# Debye temperature, longitudinal speed of sound and density of crystals that contain aluminium

Using VASP, the Debye temperature, longitudinal speed of sound and density were calculated at the r2SCAN level for 6 crystals that contain aluminium, and the values are summarised in the following table.

| crystal | elastic Debye temperature (K) | longitudinal speed of sound (km/s) | density (g/cm³) |
|---|---|---|---|
| AlNO4 (I-4) | 506.74 | 6.1 | 2.7 |
| Al2Ga2Sb2AsP (Pm) | 335.25 | 5.1 | 4.5 |
| Al2CdSe4 (spinel) | 283.24 | 4.7 | 5.0 |
| Al4Bi2SbP (P3m1) | 265.60 | 4.4 | 4.9 |
| AlGaInSb3 (P3m1) | 246.76 | 4.1 | 5.1 |
| AlGaInSb3 (P6_3mc) | 245.78 | 4.1 | 5.1 |

The density broadly decreases as the longitudinal speed of sound increases across the table. The comparison of Al2CdSe4 with Al4Bi2SbP runs counter to this trend. Although Al2CdSe4 has the higher longitudinal speed of sound of the two (4.7 km/s against 4.4 km/s), its density is higher (5.0 g/cm³ against 4.9 g/cm³).